The table below lists the outward shift of the neighbours and maximum shift of a host atom of 10 zinc vacancies. All values were calculated with PBEsol in VASP 6.6.1.

\begin{tabular}{lrrrr}
\hline
crystal & crystal structure & defect & mean outward shift of neighbours (Å) & max. shift of a host atom (Å) \\
\hline
ZnCdAsCl & R3m & Zn vacancy, cell of 27 atoms & -0.32 & 0.32 \\
Zn3HgTe2Se2 & Pmm2 & Zn vacancy (site 3 of 3), cell of 31 atoms & -0.17 & 0.26 \\
ZnCdSeS & Pmc2\_1 & Zn vacancy, cell of 31 atoms & -0.10 & 0.24 \\
ZnBeSe2 & P3m1 & Zn vacancy, cell of 35 atoms & -0.18 & 0.23 \\
ZnTe & P6\_3mc & Zn vacancy (site 1 of 3), cell of 35 atoms & -0.20 & 0.22 \\
ZnCu2GeS4 & I-42m & Zn vacancy, cell of 31 atoms & -0.14 & 0.15 \\
Mg3ZnO4 & Pm-3m & Zn vacancy, cell of 31 atoms & 0.14 & 0.14 \\
Zn5SeS4 & R3m & Zn vacancy (site 5 of 5), cell of 29 atoms & -0.05 & 0.12 \\
ZnCdSe2 & P-4m2 & Zn vacancy, +3\% biaxial strain in the (001) plane, cell of 31 atoms & -0.06 & 0.12 \\
Mg3ZnSe4 & R-3m & Zn vacancy, cell of 31 atoms & 0.05 & 0.06 \\
\hline
\end{tabular}

- The maximum shift of a host atom ranges from 0.06 Å for the Zn vacancy in Mg3ZnSe4 to 0.32 Å for the Zn vacancy in ZnCdAsCl.
- Crystals with a larger outward shift of the neighbours mostly have a smaller maximum shift of a host atom, though this is a tendency and not a strict rule.
- The Zn vacancy in Zn3HgTe2Se2 and the Zn vacancy in ZnTe go against this trend. The Zn vacancy in Zn3HgTe2Se2 has the larger outward shift of the neighbours of the two (-0.17 Å against -0.20 Å), yet its maximum shift of a host atom (0.26 Å) is larger than that of the Zn vacancy in ZnTe (0.22 Å).